I calculated the minimum direct gap and mean nearest-neighbour distance of 11 crystals that contain phosphorus with PBE, using GPAW, and the values are collected below.

```
crystal    structure  minimum direct gap (eV)  mean nearest-neighbour distance (Å)
KSbP2O8          R-3                     3.19                                1.711
K4P3I3            Cm                     1.89                                2.962
BaCa2AsP        P4mm                     1.84                                2.876
AlGa2P3        I-4m2                     1.76                                2.392
LiBeP         P4/nmm                     1.60                                2.351
AlGa3AsP3        R3m                     1.35                                2.408
K4HgP2          R-3m                     1.03                                2.930
Cu4SnP10         R3m                     0.85                                2.257
Si3P4           P6_3                     0.62                                2.258
Mg2CdAsP        P3m1                     0.60                                2.682
Al3B2P5         Imm2                     0.58                                2.131
```

The mean nearest-neighbour distance ranges from 1.711 Å for KSbP2O8 to 2.962 Å for K4P3I3. In this table I see no clear relation between the minimum direct gap and the mean nearest-neighbour distance.

The calculations say nothing about whether each of these crystals can actually be made. Some are known only on paper.